Point defects in crystals that contain silicon: maximum shift of a host atom, gap between filled and empty levels and defect formation energy

Here are the maximum shift of a host atom, gap between filled and empty levels and defect formation energy of 7 point defects in crystals that contain silicon, as obtained from PBEsol calculations with the unnamed plane-wave code.

| crystal | crystal structure | defect | max. shift of a host atom (Å) | gap between filled and empty levels (eV) | defect formation energy (eV) |
|---|---|---|---|---|---|
| Si2Ge3Sn | P3m1 | Ge-on-Sn antisite (site 1 of 2), cell of 48 atoms | 0.15 | 0.000 | −0.27 |
| SiGe5N8 | Cc | N vacancy (site 2 of 8), cell of 27 atoms | 0.21 | 0.000 | 3.60 |
| SiSn | Imm2 | Si-on-Sn antisite (site 2 of 3), cell of 30 atoms | 0.20 | 0.000 | 0.25 |
| BaSi2 | P4_332 | K interstitial, cell of 25 atoms | 0.58 | 0.000 | 4.40 |
| Si11Ge3 | Cm | Ge vacancy (site 3 of 3), cell of 55 atoms | 0.52 | 0.000 | 3.36 |
| SiC | C2/m | Si vacancy (3-fold site), cell of 47 atoms | 0.26 | 0.021 | 2.90 |
| ZrHf3Si4Se2S2 | I4mm | Se-on-S antisite, cell of 48 atoms | 0.04 | 0.000 | 0.50 |

Of all entries, the K interstitial in BaSi2 has the highest defect formation energy (4.40 eV), while the defect formation energy of the Ge-on-Sn antisite in Si2Ge3Sn is lowest (−0.27 eV). There is a tendency for the defect formation energy to be higher where the maximum shift of a host atom is larger. An exception to this is the Ge-on-Sn antisite in Si2Ge3Sn compared with the Se-on-S antisite in ZrHf3Si4Se2S2. Its maximum shift of a host atom is larger (0.15 Å against 0.04 Å), and still its defect formation energy (−0.27 eV) is lower than that of the Se-on-S antisite in ZrHf3Si4Se2S2 (0.50 eV). The defect energies are for neutral defects, with atoms exchanged against the pure elements.